## Calculated minimum direct gaps of crystals that contain lead

I ran PBEsol calculations in Quantum ESPRESSO 7.5 for 17 crystals that contain lead, and the table below gives the minimum direct gaps that came out of them. The crystal structures themselves had been relaxed beforehand with PBE. The mean atomic mass is listed only for reference, since it follows from the formula rather than from the calculations.

```
crystal       structure  minimum direct gap (eV)  mean atomic mass (u)
Sr2MgNb2PbO9      P-3m1                      3.0                  49.1
PbCO3              Pnma                      3.3                  53.4
SrPbF4             R-3m                      4.9                  61.8
MgMoPb2O6          I4/m                      2.0                  63.1
CaZr8Pb7O24       Pm-3m                      2.4                  65.1
PbZrO3             Amm2                      2.8                  69.3
PbZrO3             Pnma                      2.6                  69.3
CdPb2F6          I4/mmm                      3.9                  71.2
SrPbCl4            R-3m                      4.0                  72.8
ZrHfPb2O6            Cm                      3.0                  78.0
Cd3PbSe4            R3m                      0.9                 107.5
CaHgPbSe3           P-6                      0.7                 114.1
CsPbI2Cl           Pmmm                      2.4                 125.9
BaHgPbSe3           P-6                      1.0                 130.3
Pb2SeS             R-3m                      0.4                 131.4
SnPbTeSe            R3m                      0.2                 133.1
CsSnPbI5           Fmmm                      1.7                 136.7
```

Of all the crystals in the table, SrPbF4 has the largest minimum direct gap, at 4.9 eV, while SnPbTeSe has the smallest, at 0.2 eV. The mean atomic mass and the minimum direct gap broadly run against each other here, so that a higher mean atomic mass usually comes with a smaller minimum direct gap. An example that does not follow the pattern is ZrHfPb2O6, whose mean atomic mass of 78.0 u exceeds the 63.1 u of MgMoPb2O6, while the minimum direct gap of ZrHfPb2O6 (3.0 eV) is larger than that of MgMoPb2O6 (2.0 eV).